Films that contain magnesium compared by mean nearest-neighbour distance and surface energy

The table below lists the calculated mean nearest-neighbour distance and surface energy of 10 films that contain magnesium. All values were obtained with PET-OMat-S in UPET.

```
crystal	crystal structure	film	mean nearest-neighbour distance (Å)	surface energy (J/m²)
MgAl2AgAu2(10-10)	P-3m1	11.6 Å	2.660	1.024
MgCoO2(100)	Pmn2_1	8.2 Å	1.934	1.125
Mg2Ge(311)	antifluorite	13.4 Å	2.679	1.042
MgZn3CdSe5(100)	Imm2	8.2 Å	2.475	0.305
MgCdSe2(010)	Pmn2_1	8.5 Å	2.593	0.282
MgZn2HgS4(11-20)	P3m1	9.8 Å	2.372	0.303
MgCdSeS(11-20)	P3m1	6.3 Å	2.475	0.378
MgScGe2(010)	Amm2	6.1 Å	2.661	1.015
MgZnO2(001)	I4_1/amd	4.3 Å	2.130	0.681
MgZnCd2Te4(010)	Cm	6.9 Å	2.727	0.240
```

In this table, the mean nearest-neighbour distance and the surface energy show no clear relation to each other. The largest mean nearest-neighbour distance in the table belongs to MgZnCd2Te4(010) (2.727 Å), the smallest to MgCoO2(100) (1.934 Å).